Listed here are 9 crystals of space group I4/mmm together with their densities of states near the Fermi level, as calculated in VASP at the RPBE level. Before these calculations, the structures had been relaxed using PBE. The mean atomic mass is not a calculated result but follows directly from the formula.

| crystal | DOS within 0.2 eV of the Fermi level (states/eV per atom) | mean atomic mass (u) |
|---|---|---|
| SrAl4 | 0.25 | 39.1 |
| BaAl4 | 0.27 | 49.1 |
| ZrTi2N3 | 0.40 | 38.2 |
| Ta2S5 | 0.43 | 74.6 |
| YGa2Pt2 | 0.50 | 123.7 |
| HfNi2Si2 | 0.53 | 70.4 |
| SrCo2As2 | 0.65 | 71.1 |
| SrCaCo2O4 | 0.71 | 38.7 |
| CoCu2 | 0.81 | 62.0 |

Within this set, the density of states near the Fermi level and the mean atomic mass vary largely independently of each other. Averaged over the 3 crystals that contain cobalt, the density of states near the Fermi level is 0.72 states/eV per atom, compared with 0.40 states/eV per atom for the others. The highest density of states near the Fermi level here belongs to CoCu2 (0.81 states/eV per atom), and the lowest to SrAl4 (0.25 states/eV per atom).